Crystals with the wurtzite structure: lattice parameter a, density and band gap

We calculated lattice parameter a, density and band gap for 9 crystals with the wurtzite structure. The method was revTPSS. The program was VASP 6.6.1. The results are listed below. Unlike the other columns, the mean atomic mass needs no calculation. It is fixed by the formula.

| crystal | a (Å) | density (g/cm³) | mean atomic mass (u) | band gap (eV) |
|---|---|---|---|---|
| NbN | 3.172 | 6.68 | 53 | 0.000 |
| ZnO | 3.253 | 5.65 | 41 | 0.685 |
| GaSb | 4.318 | 5.54 | 96 | 0.151 |
| InAs | 4.318 | 5.51 | 95 | 0.000 |
| GaAs | 3.998 | 5.27 | 72 | 0.664 |
| InP | 4.180 | 4.67 | 73 | 0.739 |
| BeSe | 3.643 | 4.23 | 44 | 3.333 |
| AlSb | 4.359 | 4.19 | 74 | 1.129 |
| AlAs | 4.013 | 3.68 | 51 | 1.826 |

Crystals with a larger lattice parameter a mostly have a higher mean atomic mass as well. BeSe and NbN run against this tendency. The lattice parameter a of BeSe is larger, at 3.643 Å against 3.172 Å. Yet its mean atomic mass is lower, at 44 u against 53 u.